Crystals that contain cobalt: formation energy and maximum atomic spin moment

We calculated the formation energy and maximum atomic spin moment of 18 crystals that contain cobalt with PBEsol, using VASP. The results are listed below.

```
crystal      structure  formation energy (eV/atom)  max. spin moment of an atom (μB)
Co2Ni2Ag          R-3m                       0.231                             1.687
AlInCo6N2       P4/mmm                      -0.271                             0.770
CrFe2Co2Ni7      P-4m2                      -0.026                             2.838
CoSnO3             R-3                      -1.237                             2.523
Co6HgSn           R-3m                       0.250                             1.716
Co2AgIr           Pmmm                       0.275                             1.456
MgCo4NiO8        F-43m                      -1.348                             1.185
GdMgCo4          F-43m                      -0.101                             6.670
FeCo             Fd-3m                       0.080                             1.992
LiCoPO4            I-4                      -1.925                             2.546
FeCoPd           P-3m1                       0.085                             2.828
MnFe3Co4            Cm                       0.056                             2.589
Fe2Co2Ni3Pt       I4mm                      -0.037                             2.595
Co2NiCu           P2/m                       0.097                             1.605
CoNiPt2           P2/m                      -0.028                             1.881
Co3Pd2            R-3m                       0.101                             1.874
TiTa2Co8W         P3m1                      -0.216                             0.365
MnFe2Co2          Fmm2                       0.070                             2.507
```

The maximum atomic spin moment does not follow the formation energy in any clear way here. For the 3 entries that contain oxygen, the mean formation energy comes to -1.503 eV/atom. The other entries average 0.038 eV/atom.

The calculations do not tell us if every crystal here can be made. Some of them have not been made and exist only on paper.